I have now computed substitution energy and density of states near the Fermi level for 10 point defects in crystals that contain platinum with rVV10, running the unnamed code, and the results are collected in the following table.

| crystal | crystal structure | defect | substitution energy (eV) | DOS within 0.4 eV of the Fermi level (states/eV per atom) |
|---|---|---|---|---|
| TiNb2PtS8 | P3m1 | Zr-doped, cell of 48 atoms | −1.442 | 0.40 |
| Pt5Se8S2 | Cm | V-doped, cell of 30 atoms | −0.396 | 0.30 |
| Zr3PtTe4S4 | Pm | Br-doped, cell of 24 atoms | −0.067 | 0.27 |
| Pt5Te2Se8 | C2/m | Cl-doped, cell of 30 atoms | 0.082 | 0.37 |
| PtSnSe4 | P-3m1 | Cr-doped, cell of 24 atoms | 0.217 | 0.30 |
| VPt3S8 | P-3m1 | Fe-doped, cell of 36 atoms | 0.246 | 0.41 |
| PdPt5Se12 | C2/m | As-doped, cell of 36 atoms | 0.291 | 0.27 |
| TaPt3Se4S4 | P3m1 | I-doped, cell of 36 atoms | 0.339 | 0.26 |
| HfPtTe2Se2 | P3m1 | Bi-doped, cell of 24 atoms | 0.468 | 0.36 |
| PtSe2 | CdI2 type | Ru-doped, cell of 27 atoms | 0.506 | 0.35 |

Ru-doped PtSe2 comes out with the highest substitution energy in the table, 0.506 eV, while the lowest substitution energy, −1.442 eV, belongs to Zr-doped TiNb2PtS8. In this table, the density of states near the Fermi level and the substitution energy show no clear connection. The 7 crystals that contain selenium have a mean substitution energy of 0.215 eV, while the others average −0.421 eV.

I treat the defects as neutral, with energies for atoms exchanged with the pure elements.